Computed volume per atom and minimum direct gap for a set of crystals that contain indium

The table below lists the volume per atom and minimum direct gap of 20 crystals that contain indium. All values were calculated with SCAN in VASP 6.6.1.

| crystal | structure | volume per atom (Å³) | minimum direct gap (eV) |
|---|---|---|---|
| AlIn2Sb3 | I-4m2 | 32.8 | 0.33 |
| GaInO3 | R3m | 12.1 | 1.27 |
| In2O3 | R-3c | 12.7 | 1.75 |
| AlInSbAs | Pmm2 | 28.5 | 0.39 |
| InS | Pnnm | 24.9 | 2.15 |
| Al2InP3 | I-4m2 | 22.0 | 2.11 |
| In5As2P3 | I-4m2 | 26.6 | 0.52 |
| InBAsP | Pmn2_1 | 18.8 | 0.48 |
| AlInP2 | R3m | 22.8 | 2.08 |
| AlIn2SbP2 | Imm2 | 26.5 | 0.58 |
| GaInSbP | P3m1 | 26.9 | 0.16 |
| AlInAs2 | R3m | 25.4 | 0.94 |
| InI | P6_3/mmc | 53.0 | 2.41 |
| GaInP2 | P-4m2 | 22.8 | 1.27 |
| InBPN | R3m | 13.8 | 0.30 |
| In2S3 | Imm2 | 26.2 | 1.28 |
| CrIn6O12 | R-3 | 11.9 | 1.12 |
| In4BAsP4 | Imm2 | 22.8 | 0.29 |
| GaInN2 | R-3m | 11.0 | 1.09 |
| In2AsP | P3m1 | 26.8 | 0.44 |

- Of the crystals in the table, InI has the largest volume per atom, at 53.0 Å³, and GaInN2 has the smallest, at 11.0 Å³.
- No consistent pattern links the volume per atom to the minimum direct gap here.
- Of the crystals in the table, 3 contain oxygen. Their mean volume per atom is 12.2 Å³, while the remaining crystals average 25.4 Å³.